## Results for crystals that contain beryllium: density and volume per atom

For this sheet I ran MACE-MPA-0 calculations in MACE 0.3.16 on 13 crystals that contain beryllium. The table gives the resulting density and volume per atom. The mean atomic mass is not a result of my calculations. It follows directly from the formula.

```
crystal        structure  density (g/cm³)  mean atomic mass (u)  volume per atom (Å³)
HfBe5             P6/mmm            6.078                 37.26                 10.18
Zn3BeTe4            Amm2            5.304                 89.44                 28.00
Be3InSb2P          P-6m2            4.981                 59.48                 19.83
ZnBeSe2              R3m            4.671                 58.08                 20.65
ZnBeTeS               Cm            4.597                 58.51                 21.14
Be3CdO4             Amm2            4.299                 25.43                  9.82
Zn2BeSeS2           P3m1            4.043                 47.14                 19.36
Be2Ge       antifluorite            3.952                 30.22                 12.70
BeSe            P4_2/mnm            3.911                 43.99                 18.68
BeCuS2             P-4m2            3.484                 34.17                 16.29
BeSiN2            Pna2_1            3.175                 16.28                  8.51
CsBe2BO3F2           R32            3.142                 27.53                 14.55
TiBe12            I4/mmm            2.332                 12.00                  8.54
```

Crystals with a higher mean atomic mass mostly have a larger volume per atom as well. Not every pair follows this. For HfBe5 the mean atomic mass is 37.26 u and for CsBe2BO3F2 it is 27.53 u, so HfBe5 has the higher mean atomic mass, yet the volume per atom of HfBe5, 10.18 Å³, is smaller than that of CsBe2BO3F2, 14.55 Å³. The 4 crystals that contain zinc have a mean volume per atom of 22.29 Å³. For the others the mean is 13.23 Å³. I find the largest volume per atom for Zn3BeTe4 (28.00 Å³) and the smallest for BeSiN2 (8.51 Å³).